### Calculated band gaps for crystals that contain oxygen

This file holds band gaps for 12 crystals that contain oxygen. The values come from LDA calculations run in Elk. The structures used here come from an earlier relaxation with PBE+D3(BJ). Unlike the other values, the mean atomic mass does not come from the calculations. It is fixed by the formula.

| crystal | mean atomic mass (u) | band gap (eV) |
|---|---|---|
| BiIO (P4/nmm) | 117.29 | 1.46 |
| BiBrO (P4/nmm) | 101.63 | 2.05 |
| SnPbO2 (P4mm) | 89.48 | 0.60 |
| BiClO (P4/nmm) | 86.81 | 2.52 |
| WO2 (rutile) | 71.95 | 0.00 |
| WO2 (P6_3/mmc) | 71.95 | 1.05 |
| SnO (P4/nmm) | 67.35 | 0.00 |
| CuSnO2 (P4mm) | 53.56 | 0.00 |
| SnO2 (CdI2 type) | 50.24 | 1.63 |
| ZnO (P4/nmm) | 40.69 | 0.00 |
| MgH2O2 (P-3m1) | 11.66 | 4.33 |
| LiHO (P4/nmm) | 7.98 | 4.12 |

In this table, the mean atomic mass says little about the band gap. Replacing one element by the next one down its group lowers the band gap each time: BiClO 2.52 eV, BiBrO 2.05 eV, BiIO 1.46 eV.

Expect the LDA band gaps to be smaller than measured values in most cases.